# Energy above the bulk and band gap for sheets that contain bromine

This table holds calculated energy above the bulk and band gap for 8 sheets that contain bromine. The calculations used rVV10 as implemented in VASP.

| crystal | form | energy above the bulk (J/m²) | band gap (eV) |
|---|---|---|---|
| InBiI2Br4 | single layer | 0.235 | 2.1 |
| CdFeBr4 | single layer | 0.268 | 0.0 |
| FeBr2 | single layer | 0.291 | 0.0 |
| NbBr2O | single layer | 0.294 | 0.9 |
| CrCuBr4 | 2 layers | 0.315 | 0.0 |
| Ge2BrN | single layer | 0.339 | 1.1 |
| TiPBr | 3 layers | 0.445 | 0.5 |
| MnFePBr | 4 layers | 0.558 | 0.0 |

No trend links the energy above the bulk to the band gap among the listed crystals. For MnFePBr the energy above the bulk is 0.558 J/m², the highest energy above the bulk listed. For InBiI2Br4 it is 0.235 J/m², the lowest energy above the bulk listed. FeBr2 (0.291 J/m²) and NbBr2O (0.294 J/m²) match in energy above the bulk. Their band gap differs: 0.0 eV for FeBr2, 0.9 eV for NbBr2O.